Calculations with PBE, carried out in Quantum ESPRESSO, provide the maximum atomic spin moment and maximum gap near the Fermi level of the 10 point defects in crystals that contain oxygen listed below.

\begin{tabular}{lrrrr}
\hline
crystal & crystal structure & defect & max. spin moment of an atom (μB) & max. gap near the Fermi level (eV) \\
\hline
ScGaIn2O6 & R3 & Sr-doped, cell of 40 atoms & 0.08 & 1.99 \\
Si3GeO8 & C2 & Ga-doped, cell of 24 atoms & 0.13 & 4.31 \\
MgZnO2 & P3m1 & Zn vacancy (site 2 of 2), cell of 31 atoms & 0.38 & 1.74 \\
ScAl2GaO6 & R3 & Sc vacancy, cell of 39 atoms & 0.44 & 3.77 \\
TaAlN2O & Cc & Ti-doped, cell of 30 atoms & 0.46 & 2.75 \\
Ba2ZrSnO6 & P4/mmm & F interstitial, cell of 31 atoms & 0.47 & 1.33 \\
BaSrMgWO6 & F-43m & Mg-on-W antisite, cell of 40 atoms & 0.48 & 2.62 \\
Ta2O5 & Cmmm & N-doped, +1.5\% biaxial strain in the (001) plane, cell of 28 atoms & 0.54 & 1.15 \\
ZrO2 & P4\_2/nmc & 12.5\% N & 0.62 & 1.38 \\
SnSiO4 & P2\_1 & Si vacancy, cell of 23 atoms & 0.83 & 0.99 \\
\hline
\end{tabular}

The maximum atomic spin moment ranges from 0.08 μB for Sr-doped ScGaIn2O6 to 0.83 μB for the Si vacancy in SnSiO4. In general, crystals with a larger maximum atomic spin moment have a smaller maximum gap near the Fermi level, although the relation is not strict. One exception is the Sc vacancy in ScAl2GaO6, compared with Sr-doped ScGaIn2O6. Although the maximum atomic spin moment of the Sc vacancy in ScAl2GaO6 is larger (0.44 μB against 0.08 μB), its maximum gap near the Fermi level (3.77 eV) is larger than that of Sr-doped ScGaIn2O6 (1.99 eV).